### Table of mean nearest-neighbour distances: crystals of space group P2_1/m that contain selenium

For 10 crystals of space group P2_1/m that contain selenium, the mean nearest-neighbour distances below were computed with PBE+D3(BJ) using VASP. No calculation is needed for the mean atomic mass: the formula gives it.

| crystal | mean nearest-neighbour distance (Å) | mean atomic mass (u) |
|---|---|---|
| Al2SeS | 2.3936 | 41.25 |
| Ga2SeS | 2.4216 | 62.62 |
| Mo2Se3S | 2.4633 | 76.81 |
| MoSe2 | 2.5365 | 84.63 |
| ZrSeS | 2.5897 | 67.42 |
| In2SeS | 2.6215 | 85.17 |
| Hf2TeSe3 | 2.6941 | 120.25 |
| Sb2TeSeS | 2.7658 | 96.43 |
| BiSbSe3 | 2.8246 | 113.53 |
| Bi2TeSeS | 2.9088 | 131.32 |

- Where the mean atomic mass is higher, the mean nearest-neighbour distance tends to be larger too.
- The trend fails for Mo2Se3S against ZrSeS. With the higher mean atomic mass (76.81 u against 67.42 u), Mo2Se3S has the smaller mean nearest-neighbour distance (2.4633 Å against 2.5897 Å).
- The mean nearest-neighbour distance ranges from 2.3936 Å for Al2SeS to 2.9088 Å for Bi2TeSeS.
- Replacing one element by the next in its group raises the mean nearest-neighbour distance each time: Al2SeS 2.3936 Å, Ga2SeS 2.4216 Å, In2SeS 2.6215 Å.